Table of net spin moment per atom, density of states near the Fermi level and degree of spin polarisation near the Fermi level for crystals that contain germanium

For 7 crystals that contain germanium, the table gives the net spin moment per atom, density of states near the Fermi level and degree of spin polarisation near the Fermi level. The values come from calculations with WC, carried out in GPAW. The crystal structures had been relaxed beforehand with a different method, PBEsol. The mean atomic mass is not a result of the calculations. It follows directly from the formula.

```
crystal          mean atomic mass (u)  net moment per atom (μB)  DOS within 0.2 eV of the Fermi level (states/eV per atom)  degree of spin polarisation (%)
CrFeSiGe (P2_1)                 52.14                     0.303                                                        0.9                            10.25
FeGe (P2_13)                    64.24                     0.491                                                        0.9                            62.68
VZn2Ge2 (Imm2)                  65.39                     0.336                                                        0.8                            15.86
LaVGe4 (F222)                   80.06                     0.124                                                        0.7                            13.36
Fe2CoGe (F-43m)                 60.81                     1.250                                                        0.5                            35.63
MnZn2Ge2 (Imm2)                 66.19                     0.578                                                        0.4                            19.40
Zn2CrGe2 (Imm2)                 65.60                     0.388                                                        0.4                            21.07
```

Of all crystals in the table, Fe2CoGe has the largest net spin moment per atom, at 1.250 μB. The smallest net spin moment per atom belongs to LaVGe4, at 0.124 μB. Crystals with a higher degree of spin polarisation near the Fermi level tend to have a larger net spin moment per atom as well. The tendency does not hold for FeGe and Fe2CoGe. Although the degree of spin polarisation near the Fermi level is higher for FeGe, at 62.68 % compared with 35.63 %, its net spin moment per atom of 0.491 μB is smaller than the 1.250 μB of Fe2CoGe. Of the crystals in the table, 3 contain iron. Their net spin moment per atom averages 0.681 μB, against 0.356 μB for the others.